Calculated density, entropy at 298 K, heat capacity at 300 K and Grüneisen parameter of crystals that contain aluminium

Listed below are 7 crystals that contain aluminium together with their density, entropy at 298 K, heat capacity at 300 K and Grüneisen parameter. Each value is the result of a PBEsol calculation performed in VASP 6.6.1.

| crystal | structure | density (g/cm³) | entropy at 298 K (J/(K·mol of atoms)) | isobaric heat capacity at 300 K (J/(K·mol of atoms)) | Grüneisen parameter at 300 K |
|---|---|---|---|---|---|
| AlIn2Cu3O6 | C2/m | 6.08 | 21.8 | 20 | 0.751 |
| Al2InSbAs2 | I-4m2 | 4.57 | 33.5 | 23 | 0.559 |
| Ba2AlGaSi2H2 | Cm | 4.44 | 25.3 | 19 | 1.172 |
| TiAl3N4 | Pm-3m | 4.43 | 11.9 | 17 | 1.765 |
| Sc2AlN3 | I4/mmm | 4.24 | 15.5 | 19 | 2.310 |
| AlB2N3 | Cmc2_1 | 3.49 | 6.2 | 11 | 0.783 |
| AlB2AsP2 | I-4m2 | 3.43 | 16.1 | 18 | 0.663 |

Of the crystals in the table, AlIn2Cu3O6 has the highest density at 6.08 g/cm³, and AlB2AsP2 the lowest at 3.43 g/cm³. In general, the density is higher where the heat capacity at 300 K is higher, with some exceptions. One departure from the trend concerns Al2InSbAs2 and AlIn2Cu3O6. With a heat capacity at 300 K of 23 J/(K·mol of atoms), Al2InSbAs2 lies above AlIn2Cu3O6 at 20 J/(K·mol of atoms), but its density, 4.57 g/cm³, is lower than that of AlIn2Cu3O6, 6.08 g/cm³.